Crystals that contain oxygen: minimum direct gap and effective electron mass

For 10 crystals that contain oxygen we have calculated the minimum direct gap and effective electron mass with PBEsol, using GPAW 26.7.0, and the results are collected in the following table. The crystal structures used here had been relaxed beforehand with PBE. Unlike the other columns, the mean atomic mass is not calculated but simply read off from the formula.

| crystal | mean atomic mass (u) | minimum direct gap (eV) | electron mass (mₑ) |
|---|---|---|---|
| InAgMo2O8 (I-4) | 45 | 0.80 | 1.0 |
| TaSbO4 (Cmmm) | 61 | 0.97 | 0.4 |
| CsAu3O2 (P-3m1) | 126 | 1.97 | 1.4 |
| Hg2B2O5 (P-1) | 56 | 2.70 | 1.2 |
| ScNbSi2O8 (I-4m2) | 27 | 2.98 | 1.9 |
| YTaPb2O6 (Amm2) | 78 | 3.04 | 0.4 |
| Mg2SiSnO6 (R3) | 29 | 3.33 | 0.4 |
| Mg5ZnO6 (Cmmm) | 24 | 3.56 | 0.3 |
| NaTeH6O6F (R3) | 18 | 3.72 | 0.7 |
| Ca2SiCO6 (R32) | 22 | 3.90 | 0.7 |

The table suggests that the minimum direct gap generally runs against the mean atomic mass: crystals whose mean atomic mass is higher mostly have a minimum direct gap that is smaller. YTaPb2O6 is one case that doesn't fit. Its mean atomic mass of 78 u is higher than the 45 u of InAgMo2O8. Its minimum direct gap of 3.04 eV is larger than the 0.80 eV of InAgMo2O8. Of the crystals in the table, Ca2SiCO6 has the largest minimum direct gap, 3.90 eV, and InAgMo2O8 the smallest, 0.80 eV. For the 3 crystals that contain silicon, the mean minimum direct gap is 3.40 eV, and for all the others it is 2.39 eV.